Crystals of space group Pnma: calculated band gap, formation energy and volume per atom

We calculate the band gap, formation energy and volume per atom of 6 crystals of space group Pnma with r2SCAN in the unnamed plane-wave code, and the table below gives the results. The column of mean atomic masses needs no calculation, since the formula fixes it.

| crystal | band gap (eV) | formation energy (eV/atom) | mean atomic mass (u) | volume per atom (Å³) |
|---|---|---|---|---|
| BaZrTe3 | 0.15 | -1.480 | 122.3 | 34.34 |
| CuSbS2 | 0.97 | -0.337 | 62.4 | 20.99 |
| PtGe | 0.00 | -0.471 | 133.9 | 16.42 |
| HfSO5 | 4.82 | -2.428 | 41.5 | 15.84 |
| RhGe | 0.00 | -0.558 | 87.8 | 15.11 |
| In2O3 | 0.90 | -1.626 | 55.5 | 11.86 |

The band gap tends to fall as the mean atomic mass rises: where the mean atomic mass is higher, the band gap is mostly smaller. The tendency does not hold for BaZrTe3 and RhGe. Although BaZrTe3 has the higher mean atomic mass of the two, 122.3 u against 87.8 u, its band gap of 0.15 eV is larger than the 0.00 eV of RhGe.